### Calculated band gap, mean nearest-neighbour distance and interlayer binding energy for sheets that contain iodine

Each of the 7 sheets that contain iodine in this table has its band gap, mean nearest-neighbour distance and interlayer binding energy given, calculated with rev-vdW-DF2 in VASP 6.6.1.

| crystal | form | band gap (eV) | mean nearest-neighbour distance (Å) | binding energy of the two layers (J/m²) |
|---|---|---|---|---|
| LuTlPI | turned 180°, Tl over I | 1.49 | 2.8611 | 0.147 |
| SrPbPI | parallel, Pb over I | 0.00 | 2.9956 | 0.163 |
| CoI2 | turned 180°, I over a deeper I | 0.00 | 2.6484 | 0.292 |
| GeIBr | turned 180°, I over Br | 1.85 | 2.8978 | 0.134 |
| FeI2 | parallel, I over Fe | 0.00 | 2.8029 | 0.240 |
| CrPI | parallel, P over Cr | 0.00 | 2.5021 | 0.551 |
| Ag2IBr | parallel, I over a hollow | 1.16 | 2.7847 | 0.226 |

The mean nearest-neighbour distance ranges from 2.5021 Å for CrPI up to 2.9956 Å for SrPbPI. Crystals with a higher interlayer binding energy mostly have a smaller mean nearest-neighbour distance. Compare SrPbPI and LuTlPI. The interlayer binding energy of SrPbPI is higher, 0.163 J/m² against 0.147 J/m², but its mean nearest-neighbour distance is larger: 2.9956 Å against 2.8611 Å.